**Crystals of space group I422 that contain tellurium, with computed lattice parameter c, band gap and mean nearest-neighbour distance**

The table below lists the lattice parameter c, band gap and mean nearest-neighbour distance of 8 crystals of space group I422 that contain tellurium, as calculated with r2SCAN in VASP. It should be kept in mind that the mean atomic mass depends only on the formula and is not a computed result.

\begin{tabular}{lrrrr}
\hline
crystal & c (Å) & band gap (eV) & mean nearest-neighbour distance (Å) & mean atomic mass (u) \\
\hline
YIn3Te4 & 7.5961 & 0.0 & 3.09 & 118.0 \\
GaIn3Te4 & 7.1861 & 0.3 & 3.02 & 115.6 \\
LaGa3Te4 & 6.9296 & 0.0 & 2.92 & 107.3 \\
YGa3Te4 & 6.9256 & 0.0 & 2.90 & 101.1 \\
LuGa3Te4 & 6.9564 & 0.0 & 2.89 & 111.8 \\
KNaAl2Te4 & 6.9201 & 2.0 & 2.85 & 78.3 \\
YAl3Te4 & 6.6373 & 0.0 & 2.83 & 85.0 \\
Sr2Hf2TeO5 & 9.7604 & 2.2 & 2.34 & 74.0 \\
\hline
\end{tabular}

Of the crystals listed, YIn3Te4 has the largest mean nearest-neighbour distance (3.09 Å), while Sr2Hf2TeO5 has the smallest mean nearest-neighbour distance (2.34 Å). The mean nearest-neighbour distance and the mean atomic mass are seen to rise together in most cases, so that crystals with a larger mean nearest-neighbour distance tend to show a higher mean atomic mass. Exceptions do occur. For LaGa3Te4, a mean nearest-neighbour distance of 2.92 Å is found together with a mean atomic mass of 107.3 u, and for LuGa3Te4, a mean nearest-neighbour distance of 2.89 Å together with a mean atomic mass of 111.8 u. Thus LaGa3Te4 has the larger mean nearest-neighbour distance, but its mean atomic mass is lower. If one element is taken down its group as in YAl3Te4 2.83 Å, YGa3Te4 2.90 Å, YIn3Te4 3.09 Å, each step is accompanied by a rise in mean nearest-neighbour distance.